Each row holds one of 15 crystals with the zinc-blende structure, with its Fermi velocity and lattice parameter a as calculated by PBEsol in VASP.

| crystal | mean Fermi velocity (×10⁵ m/s) | a (Å) |
|---|---|---|
| LiO | 1.67 | 4.38 |
| AuS | 5.62 | 5.56 |
| PtSi | 9.57 | 5.37 |
| NiO | 2.68 | 4.40 |
| AsTe | 7.05 | 6.53 |
| NiS | 5.32 | 4.97 |
| NiSb | 7.02 | 5.62 |
| CuTe | 6.43 | 5.79 |
| PtSb | 8.10 | 5.93 |
| FeO | 1.64 | 4.54 |
| GaSe | 4.03 | 6.06 |
| CoGe | 5.08 | 5.19 |
| PdO | 3.00 | 4.79 |
| BiP | 5.63 | 6.41 |
| VN | 2.43 | 4.39 |

In most cases, a crystal whose lattice parameter a is larger also has a higher Fermi velocity. GaSe breaks the pattern relative to PtSi. Its lattice parameter a is larger (6.06 Å against 5.37 Å), while its Fermi velocity is lower (4.03 ×10⁵ m/s against 9.57 ×10⁵ m/s).